Below are 16 films with (100) faces with their ionisation energy and minimum direct gap. All values were calculated in VASP 6.6.1 at the LAK level. Geometries: taken from a prior relaxation with PBE.

```
crystal           crystal structure    film  ionisation energy (eV)  minimum direct gap (eV)
SiO2(100)                  P4_32_12   7.6 Å                     8.5                     6.40
MgSiO3(100)                    C2/m   6.3 Å                     8.1                     5.61
HfTiO4(100)                 P-42_1m   9.5 Å                     8.0                     3.46
TiO2(100)                      C2/m  11.7 Å                     7.9                     3.52
NbVO5(100)                   Pmn2_1   9.3 Å                     7.2                     2.26
Cd4HgS5(100)                  I-4m2   8.4 Å                     6.2                     1.82
Nb2O5(100)                     C2/m  19.4 Å                     6.2                     2.33
BaSeO4(100)                    Pnma   9.2 Å                     6.2                     4.35
Zn3Cd2TeSe4(100)               Imm2   4.2 Å                     5.8                     2.36
Al2GaAs2P(100)                 Imm2   8.0 Å                     5.7                     2.04
ZrO2(100)                  P4_2/nmc   9.1 Å                     5.4                     3.56
In5Sb3As2(100)                I-4m2   4.6 Å                     5.0                     1.16
In3Sb2As(100)                 I-4m2   9.2 Å                     4.8                     0.90
Pb6SeS5(100)                   C2/m  19.2 Å                     4.6                     0.85
CaPbO2(100)                    Pmma   4.9 Å                     3.8                     2.46
BaS2(100)                      Cmmm   8.6 Å                     3.6                     1.40
```

There is a general tendency here for a larger minimum direct gap to go with a higher ionisation energy. Against the trend, ZrO2(100) has an ionisation energy of 5.4 eV, lower than the 7.2 eV of NbVO5(100), even though its minimum direct gap of 3.56 eV is larger than the 2.26 eV of NbVO5(100).

Similar minimum direct gap, different ionisation energy: TiO2(100) has 3.52 eV and 7.9 eV, ZrO2(100) has 3.56 eV and 5.4 eV. The 9 crystals that contain oxygen have a mean minimum direct gap of 3.77 eV, the others one of 1.50 eV.